## Computed mean nearest-neighbour distance, band gap and effective hole mass of crystals that contain magnesium

What follows is a table of 11 crystals that contain magnesium with their mean nearest-neighbour distance, band gap and effective hole mass. None of the values is measured. All were calculated at the PBE level using VASP 6.6.1.

| crystal | structure | mean nearest-neighbour distance (Å) | band gap (eV) | hole mass (mₑ) |
|---|---|---|---|---|
| Mg2Cd3Hg3Se8 | P222 | 2.639 | 0.4 | 0.1 |
| MgZnSiSnO6 | R3 | 1.894 | 2.7 | 3.8 |
| Mg4PBr5 | P-62m | 2.580 | 1.9 | 1.6 |
| MgCd3Se4 | P-43m | 2.632 | 1.0 | 0.3 |
| Mg2Zn2H5F3 | Cm | 1.842 | 2.4 | 0.8 |
| MgHf2CdO6 | R3 | 2.073 | 3.5 | 1.5 |
| Mg3Cd3Se5S | P31m | 2.579 | 1.3 | 0.4 |
| Mg2ZnHgTe3Se | Aem2 | 2.659 | 0.9 | 0.2 |
| MgH2 | Pbcn | 1.914 | 3.6 | 1.2 |
| Mg3Cd2TeS4 | R3m | 2.530 | 0.4 | 0.3 |
| Mg3Zn2CdS6 | Pm | 2.416 | 2.1 | 0.6 |

Among the crystals, 4 contain selenium. Their mean band gap is 0.9 eV, whereas that of the others is 2.4 eV. As a rule, though not a strict one, the crystals with a larger band gap are also those with a larger effective hole mass.

One exception is Mg2Zn2H5F3 compared with Mg4PBr5. Although the band gap of Mg2Zn2H5F3 is larger, at 2.4 eV against 1.9 eV, its effective hole mass of 0.8 mₑ is smaller than the 1.6 mₑ of Mg4PBr5. Likewise, when we compare MgH2 with MgZnSiSnO6, MgH2 has the larger band gap of the two, at 3.6 eV versus 2.7 eV, whereas its effective hole mass, 1.2 mₑ, is smaller than that of MgZnSiSnO6, which is 3.8 mₑ.